Computed values for crystals of space group P6_3/mmc: density and volume per atom

For 6 crystals of space group P6_3/mmc, we collect here the density and volume per atom as calculated with PBE using the unnamed code. The mean atomic mass is not a calculated result but follows directly from the chemical formula. Because PBE usually overestimates volumes slightly, the densities it gives are usually slightly too low.

| crystal | mean atomic mass (u) | density (g/cm³) | volume per atom (Å³) |
|---|---|---|---|
| Na3Fe | 31.2 | 1.9 | 27.57 |
| TiAl3 | 32.2 | 3.4 | 15.81 |
| ZrC | 51.6 | 6.4 | 13.48 |
| Ru2AlC | 60.3 | 8.2 | 12.20 |
| CdW3 | 166.0 | 16.1 | 17.14 |
| Lu | 175.0 | 10.0 | 28.97 |

Among these crystals, Lu has the largest volume per atom at 28.97 Å³, while Ru2AlC has the smallest at 12.20 Å³. Within this table, the mean atomic mass and the volume per atom show no clear relation to each other.